The table lists the outward shift of the neighbours and maximum shift of a host atom of 7 point defects in crystals that contain sulfur, calculated with SevenNet-l3i5 in SevenNet.

| crystal | crystal structure | defect | mean outward shift of neighbours (Å) | max. shift of a host atom (Å) |
|---|---|---|---|---|
| VS2 | – | V vacancy, sheet, cell of 35 atoms | -0.02 | 0.077 |
| Zn6TeSe3S2 | P3m1 | S-on-Se antisite (site 1 of 3), cell of 36 atoms | -0.10 | 0.103 |
| CdS | zinc blende | Cd vacancy, cell of 31 atoms | -0.12 | 0.120 |
| MgZnCd2S4 | Pm | Cd-on-Zn antisite, cell of 32 atoms | 0.17 | 0.177 |
| ZrTaS4 | – | Zr vacancy, sheet, cell of 35 atoms | -0.01 | 0.185 |
| Co3Sn2S2 | R-3m | Co vacancy, cell of 27 atoms | -0.25 | 0.265 |
| Zn4S3O | P-43m | O vacancy, cell of 31 atoms | -0.01 | 0.844 |

Of all entries, the O vacancy in Zn4S3O has the largest maximum shift of a host atom (0.844 Å) and the V vacancy in VS2 the smallest maximum shift of a host atom (0.077 Å). The table shows no clear relation between the maximum shift of a host atom and the outward shift of the neighbours.